**Calculated mean nearest-neighbour distance and density for crystals that contain tungsten**

We calculated the mean nearest-neighbour distance and density of 9 crystals that contain tungsten with r2SCAN, using the unnamed code, and collect the values below. The mean atomic mass column is computed from the chemical formula alone.

\begin{tabular}{lrrrr}
\hline
crystal & structure & mean atomic mass (u) & mean nearest-neighbour distance (Å) & density (g/cm³) \\
\hline
Al2W3Mo3 & R32 & 111.7 & 2.551 & 12.2 \\
Ti2NbWO8 & Pm & 41.7 & 1.950 & 6.3 \\
Ti5WC6 & C2/m & 41.3 & 2.151 & 6.8 \\
VIr2W & Imma & 154.8 & 2.559 & 17.9 \\
WO2 & P4\_2/mnm & 71.9 & 1.964 & 10.9 \\
WMo2S9 & P-3m1 & 55.4 & 2.321 & 3.6 \\
CrWN2 & P-3m1 & 66.0 & 2.072 & 12.0 \\
TiW7 & P-4m2 & 166.8 & 2.594 & 17.2 \\
WMo3N4 & Fdd2 & 66.0 & 2.151 & 10.9 \\
\hline
\end{tabular}

Of all entries, TiW7 has the largest mean nearest-neighbour distance, 2.594 Å, and Ti2NbWO8 the smallest, 1.950 Å. Crystals with a higher mean atomic mass mostly have a larger mean nearest-neighbour distance as well. WO2 and WMo2S9 go against this tendency. WO2 has the higher mean atomic mass (71.9 u against 55.4 u), yet its mean nearest-neighbour distance, 1.964 Å, is smaller than that of WMo2S9, 2.321 Å.